The table below covers 13 crystals that contain oxygen. Its columns give the density and effective electron mass. None of these values was measured. They come from HSE06 calculations in the unnamed code. The mean atomic mass is listed for comparison. It is worked out from the formula alone.

| crystal | structure | density (g/cm³) | mean atomic mass (u) | electron mass (mₑ) |
|---|---|---|---|---|
| TaNbAg2O6 | R3 | 7.96 | 59 | 0.75 |
| ZnCd2O3 | Cmc2_1 | 6.38 | 56 | 0.19 |
| Na2BiSbO4 | C2 | 5.78 | 55 | 0.41 |
| BaTi2PbO6 | Pmm2 | 7.00 | 54 | 0.83 |
| KTaO3 | cubic perovskite | 7.03 | 54 | 0.41 |
| La2ScInO6 | C2/m | 6.49 | 53 | 0.96 |
| Ba2CaTi4PbO12 | Fmm2 | 6.04 | 45 | 0.79 |
| ZnO | P6_3mc | 5.66 | 41 | 0.24 |
| ZnO | rock salt | 6.92 | 41 | 0.22 |
| Y2ScAlO6 | C2/m | 5.11 | 35 | 0.87 |
| LuScB2O6 | R-3 | 5.25 | 34 | 1.63 |
| BaTiAl2O6 | R32 | 5.18 | 34 | 0.92 |
| ScGaB2O6 | R-3 | 4.16 | 23 | 1.60 |

In most cases a higher mean atomic mass goes with a higher density. The tendency does not always hold. For Na2BiSbO4 the mean atomic mass is 55 u, for ZnO (rock salt) it is 41 u. The density of Na2BiSbO4 is 5.78 g/cm³, which is lower than the 6.92 g/cm³ of ZnO (rock salt). Look at the volume per atom: 15.8 Å³ for Na2BiSbO4 and 9.8 Å³ for ZnO (rock salt). The atoms of Na2BiSbO4 are heavier, but they are spread over more room. Since density is mean atomic mass divided by volume per atom, Na2BiSbO4 comes out less dense. Of all crystals here, TaNbAg2O6 has the highest density: 7.96 g/cm³. ScGaB2O6 has the lowest density: 4.16 g/cm³. The mean density is 5.25 g/cm³ for the 4 crystals that contain scandium. It is 6.44 g/cm³ for all the others.